## Calculation of distance to the site's neighbours and density of states near the Fermi level for point defects in crystals that contain bromine

The distance to the site's neighbours and density of states near the Fermi level of 6 point defects in crystals that contain bromine were obtained from PBE calculations performed with VASP 6.6.1 and are collected in the table.

```
crystal	crystal structure	defect	mean distance to neighbours (Å)	DOS within 0.4 eV of the Fermi level (states/eV per atom)
Ti2PBr	P-6m2	25% Se, +2% biaxial strain in the (0001) plane	2.689	0.85
ScV2BrN2	P-6m2	P-doped, cell of 24 atoms	2.283	0.70
La3GaBr3	Pm-3m	Cl-doped, cell of 28 atoms	3.005	0.39
TiBr3	–	16.7% Se, sheet	2.414	0.35
YCBr	–	12.5% N, sheet	1.353	0.23
Y2BBr2N	–	P-doped, sheet, cell of 24 atoms	1.879	0.22
```

The extremes of the distance to the site's neighbours are given by Cl-doped La3GaBr3 with 3.005 Å at the upper end and by YCBr with 12.5% N with 1.353 Å at the lower end. The density of states near the Fermi level and the distance to the site's neighbours are found to rise together in most cases. Ti2PBr with 25% Se goes against this: its density of states near the Fermi level is higher than that of Cl-doped La3GaBr3 (0.85 states/eV per atom against 0.39 states/eV per atom), yet its distance to the site's neighbours is smaller (2.689 Å against 3.005 Å).